## Minimum optical phonon frequency, maximum zone-centre phonon frequency without LO shift and minimum direct gap in crystals that contain germanium

Listed here are 6 crystals that contain germanium with their minimum optical phonon frequency, maximum zone-centre phonon frequency without LO shift and minimum direct gap, as calculated with rev-vdW-DF2 in VASP 6.6.1.

| crystal | min. optical phonon at Γ (cm⁻¹) | max. phonon at Γ, no LO shift (cm⁻¹) | minimum direct gap (eV) |
|---|---|---|---|
| MgGeO3 (P4mm) | -68.35 | 741.3 | 2.38 |
| ZnGeO2 (P4mm) | 56.20 | 561.1 | 2.06 |
| HfGeO4 (P-4m2) | -55.23 | 725.1 | 1.06 |
| GeI4 (P-43m) | 43.97 | 229.9 | 0.56 |
| GeSnS2 (P4mm) | -66.48 | 204.5 | 0.54 |
| Ge4TeSe3 (P4mm) | -62.50 | 195.5 | 0.54 |

I see a general tendency for the minimum direct gap to be larger in crystals whose maximum zone-centre phonon frequency without LO shift is higher. The tendency does not hold for HfGeO4 and ZnGeO2: with 725.1 cm⁻¹ the maximum zone-centre phonon frequency without LO shift of HfGeO4 is higher than the 561.1 cm⁻¹ of ZnGeO2, while the minimum direct gap of HfGeO4, 1.06 eV, is smaller than that of ZnGeO2, 2.06 eV.

I list imaginary phonon frequencies in the table as negative numbers. Any such entry shows that the structure, as given, is not stable.